For 9 crystals of space group F-43m that contain oxygen, elastic constant C12, lattice parameter a, Young's modulus and longitudinal speed of sound were calculated with SevenNet-0 using SevenNet. The results are given below.

```
crystal,C12 (GPa),a (Å),Young's modulus (GPa),longitudinal speed of sound (km/s)
CaLaTiAlO6,121.99,7.69,254,7.866
MgZnAl4O8,144.37,8.17,229,8.693
BaSrTiNbO6,101.04,8.12,205,6.791
SiCO4,169.42,6.90,180,11.628
MgAl4CdO8,151.30,8.33,179,7.878
MgZnGa4O8,136.23,8.46,170,6.719
MgZnIn4O8,106.09,9.06,129,5.684
ZnIn4HgO8,106.85,9.24,109,4.995
SiPbO4,53.19,8.44,33,4.695
```

Where the lattice parameter a is larger, the Young's modulus is usually lower. Compared with SiCO4, MgZnAl4O8 has a larger lattice parameter a (8.17 Å against 6.90 Å) but a higher Young's modulus (229 GPa against 180 GPa), contrary to the tendency.

The 4 crystals that contain zinc have a mean lattice parameter a of 8.73 Å. For the others the mean is 7.90 Å. Of all entries, ZnIn4HgO8 shows the largest lattice parameter a (9.24 Å) and SiCO4 the smallest (6.90 Å). Replacing one element by the next member of its group raises the lattice parameter a at each step: MgZnAl4O8 8.17 Å, MgZnGa4O8 8.46 Å, MgZnIn4O8 9.06 Å.